The table below contains 11 silicon-doped crystals that contain cobalt. For each of them it gives the change in volume per atom, density of states near the Fermi level and distance to the site's neighbours, which were calculated with PBEsol using the unnamed plane-wave code.

```json
[
  {"crystal": "Fe2CoGe", "crystal structure": "F-43m", "defect": "Si-doped, cell of 32 atoms", "change in volume (%)": -0.650, "DOS within 0.4 eV of the Fermi level (states/eV per atom)": 0.625, "mean distance to neighbours (Å)": 2.402},
  {"crystal": "AlCo", "crystal structure": "CsCl type", "defect": "Si-doped, cell of 32 atoms", "change in volume (%)": -0.594, "DOS within 0.4 eV of the Fermi level (states/eV per atom)": 0.561, "mean distance to neighbours (Å)": 2.390},
  {"crystal": "MnGaCo2", "crystal structure": "Heusler", "defect": "Si-doped, cell of 32 atoms", "change in volume (%)": -0.527, "DOS within 0.4 eV of the Fermi level (states/eV per atom)": 0.628, "mean distance to neighbours (Å)": 2.378},
  {"crystal": "YCo2Ge2", "crystal structure": "I4/mmm", "defect": "Si-doped, cell of 25 atoms", "change in volume (%)": -0.688, "DOS within 0.4 eV of the Fermi level (states/eV per atom)": 0.670, "mean distance to neighbours (Å)": 2.294},
  {"crystal": "Co", "crystal structure": "fcc", "defect": "Si-doped, cell of 27 atoms", "change in volume (%)": -0.403, "DOS within 0.4 eV of the Fermi level (states/eV per atom)": 1.135, "mean distance to neighbours (Å)": 2.472},
  {"crystal": "GaFeCo2", "crystal structure": "Heusler", "defect": "Si-doped, cell of 32 atoms", "change in volume (%)": -0.511, "DOS within 0.4 eV of the Fermi level (states/eV per atom)": 0.540, "mean distance to neighbours (Å)": 2.386},
  {"crystal": "FeCo2Ge", "crystal structure": "Heusler", "defect": "Si-doped, cell of 32 atoms", "change in volume (%)": -0.669, "DOS within 0.4 eV of the Fermi level (states/eV per atom)": 1.120, "mean distance to neighbours (Å)": 2.407},
  {"crystal": "TiAlCo2", "crystal structure": "Heusler", "defect": "Si-doped, cell of 32 atoms", "change in volume (%)": -0.486, "DOS within 0.4 eV of the Fermi level (states/eV per atom)": 0.575, "mean distance to neighbours (Å)": 2.453},
  {"crystal": "Al4CoNi3", "crystal structure": "Im-3m", "defect": "Si-doped, cell of 32 atoms", "change in volume (%)": -0.639, "DOS within 0.4 eV of the Fermi level (states/eV per atom)": 0.539, "mean distance to neighbours (Å)": 2.408},
  {"crystal": "Ga4FeCo3", "crystal structure": "P4/mmm", "defect": "Si-doped, cell of 32 atoms", "change in volume (%)": -0.718, "DOS within 0.4 eV of the Fermi level (states/eV per atom)": 0.654, "mean distance to neighbours (Å)": 2.404},
  {"crystal": "Ti4Co7Ge6", "crystal structure": "Im-3m", "defect": "Si-doped, cell of 34 atoms", "change in volume (%)": -0.475, "DOS within 0.4 eV of the Fermi level (states/eV per atom)": 0.755, "mean distance to neighbours (Å)": 2.296}
]
```

Si-doped Co has the largest change in volume per atom in this set, -0.403 %, while Si-doped Ga4FeCo3 has the smallest, -0.718 %. The distance to the site's neighbours does not follow the change in volume per atom in any clear way here. The mean change in volume per atom is -0.637 % for the 4 crystals that contain iron and -0.545 % for all the others.